Results for point defects in crystals that contain oxygen: outward shift of the neighbours, defect formation energy and maximum shift of a host atom

The following 11 point defects in crystals that contain oxygen were calculated with PET-OMat-S in UPET 0.3.1. The table gives their outward shift of the neighbours, defect formation energy and maximum shift of a host atom.

```
crystal     crystal structure                                                                       defect  mean outward shift of neighbours (Å)  defect formation energy (eV)  max. shift of a host atom (Å)
MgZnO2                   P3m1                                   Mg vacancy (site 1 of 3), cell of 35 atoms                                  0.31                         8.034                          0.315
Sr3NbAl2O9              P-3m1                                          Sr-on-Al antisite, cell of 45 atoms                                  0.27                         6.550                          0.666
ZnO                  wurtzite                                                 Zn vacancy, cell of 35 atoms                                  0.21                         5.266                          0.254
Na2TaNbO6                 R-3                                          Na-on-Ta antisite, cell of 40 atoms                                  0.16                        13.604                          0.341
Sr2TiO4                  Fmmm          Ti vacancy, −2% biaxial strain in the (110) plane, cell of 34 atoms                                  0.12                        14.208                          0.222
MgSb2O6              P4_2/mnm                                          Sb-on-Mg antisite, cell of 36 atoms                                  0.10                         5.580                          0.136
GaCuO2               P6_3/mmc                                          Ga-on-Cu antisite, cell of 32 atoms                                  0.09                         0.259                          0.096
ZrHfTi2O8                  P2                            Hf-on-Ti antisite (site 1 of 2), cell of 36 atoms                                  0.08                        -1.509                          0.097
GeO2                 P4_2/mnm                                                 Ge vacancy, cell of 47 atoms                                  0.08                        11.230                          0.101
MgZn2O3                 P-3m1  Mg-on-Zn antisite, +3% biaxial strain in the (0001) plane, cell of 24 atoms                                 -0.02                        -2.824                          0.030
ScGaO3                    R32                                          Ga-on-Sc antisite, cell of 40 atoms                                 -0.07                         4.195                          0.107
```

At 0.31 Å, the outward shift of the neighbours of the Mg vacancy in MgZnO2 is the largest in the set. The outward shift of the neighbours of the Ga-on-Sc antisite in ScGaO3, -0.07 Å, is the smallest. Ranked by outward shift of the neighbours, the crystals largely follow the same ranking in maximum shift of a host atom, but the match is not exact. One exception is the Ga-on-Cu antisite in GaCuO2 compared with the Ga-on-Sc antisite in ScGaO3. Its outward shift of the neighbours of 0.09 Å exceeds the -0.07 Å of the Ga-on-Sc antisite in ScGaO3, while its maximum shift of a host atom of 0.096 Å is smaller than the 0.107 Å of the Ga-on-Sc antisite in ScGaO3. Only neutral defects are considered, and atoms are exchanged with the pure elements in the energies given.